For 10 crystals of three elements, the mean nearest-neighbour distance, density and maximum zone-centre phonon frequency without LO shift given here were calculated with WC, using SIESTA.

| crystal | structure | mean nearest-neighbour distance (Å) | density (g/cm³) | max. phonon at Γ, no LO shift (cm⁻¹) |
|---|---|---|---|---|
| AlHO2 | Pmn2_1 | 1.3717 | 3.6 | 1692 |
| TaAlO4 | Cmmm | 1.9446 | 7.3 | 845 |
| Li2As2C | I4/mmm | 2.1478 | 2.2 | 1006 |
| Cs2PtC2 | P-3m1 | 2.2086 | 5.8 | 1805 |
| MoSO | P4/nmm | 2.2490 | 5.9 | 714 |
| BaTiSe3 | P4mm | 2.6574 | 5.6 | 260 |
| ZrNiSi2 | P4/mmm | 2.6970 | 6.0 | 374 |
| NaAuAs | P6_3/mmc | 2.7571 | 7.3 | 204 |
| Ba2ZrTe4 | I4/mmm | 2.9736 | 5.5 | 221 |
| CsNaSe | P4/nmm | 2.9959 | 3.6 | 195 |

Although the density of Cs2PtC2 (5.8 g/cm³) is close to that of MoSO (5.9 g/cm³), their maximum zone-centre phonon frequency without LO shift values, 1805 cm⁻¹ and 714 cm⁻¹, are distinctly different. No consistent relation between the density and the maximum zone-centre phonon frequency without LO shift can be seen in these data.